### Calculated effective hole mass, band gap and effective electron mass of single layers

For 6 single layers, the effective hole mass, band gap and effective electron mass were calculated with PBE using GPAW 26.7.0, and the results are given below. Prior to these calculations, all structures were relaxed with LDA.

| crystal | hole mass (mₑ) | band gap (eV) | electron mass (mₑ) |
|---|---|---|---|
| Ba2GeSnS4 | 0.30 | 0.6 | 0.305 |
| SnS2 | 0.46 | 0.8 | 0.403 |
| PtSnSe4 | 0.40 | 0.8 | 0.458 |
| MoS2 | 0.57 | 1.8 | 0.467 |
| PtSnS4 | 0.46 | 1.2 | 0.512 |
| Pt2Sn2Se5S3 | 0.38 | 0.8 | 0.659 |

At the upper end of the range of effective hole mass lies MoS2 with 0.57 mₑ. At the lower end lies Ba2GeSnS4 with 0.30 mₑ. The effective hole mass and the band gap largely increase together: the larger the band gap, the larger the effective hole mass in most cases.